Gallium-doped crystals: distance to the site's neighbours and density of states near the Fermi level

The table lists the distance to the site's neighbours and density of states near the Fermi level of 9 gallium-doped crystals, calculated with HSE06 in the unnamed plane-wave code.

| crystal | crystal structure | defect | mean distance to neighbours (Å) | DOS within 0.4 eV of the Fermi level (states/eV per atom) |
|---|---|---|---|---|
| TaGe2 | P6_222 | Ga-doped, cell of 27 atoms | 2.7831 | 0.3 |
| Pd2Si | P-62m | Ga-doped, cell of 27 atoms | 2.6381 | 0.2 |
| YB4 | P4/mbm | Ga-doped, cell of 40 atoms | 1.9653 | 0.1 |
| AlPt3 | Cu3Au type | Ga-doped, cell of 32 atoms | 2.7586 | 0.5 |
| Ti | hcp | Ga-doped, cell of 36 atoms | 2.8650 | 0.7 |
| Ru | hcp | Ga-doped, cell of 36 atoms | 2.6936 | 0.6 |
| VB2 | P6/mmm | Ga-doped, cell of 24 atoms | 1.9263 | 0.3 |
| CdO | rock salt | Ga-doped, cell of 32 atoms | 2.0728 | 0.0 |
| Al2Pt | antifluorite | Ga-doped, cell of 48 atoms | 2.6402 | 0.3 |

Of all entries, Ga-doped Ti has the highest density of states near the Fermi level (0.7 states/eV per atom) and Ga-doped CdO the lowest (0.0 states/eV per atom). Distance to the site's neighbours and density of states near the Fermi level tend to rise together, with a larger distance to the site's neighbours mostly paired with a higher density of states near the Fermi level.

One exception is Ga-doped TaGe2. Its distance to the site's neighbours is larger than that of Ga-doped Ru, 2.7831 Å against 2.6936 Å, but its density of states near the Fermi level is lower, 0.3 states/eV per atom against 0.6 states/eV per atom. Likewise, Ga-doped Pd2Si combines a larger distance to the site's neighbours than Ga-doped VB2 (2.6381 Å against 1.9263 Å) with a lower density of states near the Fermi level (0.2 states/eV per atom against 0.3 states/eV per atom).